The values in this table were calculated, not taken from elsewhere: volume per atom, formation energy, effective electron mass and band gap for 12 crystals of space group R32, from PBEsol runs in Quantum ESPRESSO. These results said nothing about whether each crystal can actually be made. Some of them exist only on paper.

```
crystal     volume per atom (Å³)  formation energy (eV/atom)  electron mass (mₑ)  band gap (eV)
YAl2GaO6                   9.706                      -2.848                 0.4          2.690
YAl2InO6                  10.012                      -2.846                 0.3          2.337
SrHfAl2O6                 10.155                      -3.115                 0.7          3.828
BaHfAl2O6                 10.796                      -2.980                 0.5          3.252
BaZrAl2O6                 10.825                      -2.973                 1.1          3.069
SrTiGa2O6                 10.889                      -2.285                 1.1          2.029
KLiTa2O6                  11.963                      -2.709                 0.5          2.570
SrSc2TiO6                 12.365                      -3.175                 1.1          2.320
SrTiIn2O6                 13.200                      -2.073                 1.0          1.853
SrTiBi2O6                 16.129                      -1.913                 0.8          0.713
KCd2BO3F2                 19.788                      -1.921                 0.6          2.181
Mg6As2PBr3                25.211                      -0.780                 0.2          0.598
```

The band gap ranged from 0.598 eV for Mg6As2PBr3 up to 3.828 eV for SrHfAl2O6. The band gap and the formation energy tended to move in opposite directions: where the band gap was larger, the formation energy was mostly lower. YAl2GaO6 and SrSc2TiO6 did not fit this. The band gap of YAl2GaO6 was larger (2.690 eV against 2.320 eV), but its formation energy was higher, -2.848 eV/atom against -3.175 eV/atom.